For 13 crystals of space group R3, the band gaps were calculated with PBE0@PBE in GPAW 26.7.0 and are given in the table. Before these calculations, each structure was relaxed with PBEsol. Mean atomic mass comes from the formula alone, not from the calculations. Caution: not every crystal here is known to be makeable, and some exist only on paper.

```
crystal,mean atomic mass (u),band gap (eV)
AlGaO3,29,6.4
LiNb2HO6,29,5.6
Mg2SiSnO6,29,6.0
YAlO3,33,6.6
Al2GeSnO6,34,3.2
CdPO3,38,3.0
Li4TaNb2BiO12,40,4.3
AlIn3O6,47,4.0
KLiTa2O6,50,5.3
KLiTa2S6,60,2.0
ZnCd5S6,68,3.0
AlBi3O6,75,4.0
KLiTa2Se6,88,1.3
```

Of all entries, YAlO3 has the largest band gap, at 6.6 eV, and KLiTa2Se6 the smallest, at 1.3 eV. Band gap and mean atomic mass tend to move in opposite directions in this table. The tendency fails for KLiTa2O6 and Al2GeSnO6. Although KLiTa2O6 has the larger band gap (5.3 eV against 3.2 eV), its mean atomic mass is higher (50 u against 34 u). Replacing one element by the next one down its group lowers the band gap each time: KLiTa2O6 5.3 eV, KLiTa2S6 2.0 eV, KLiTa2Se6 1.3 eV.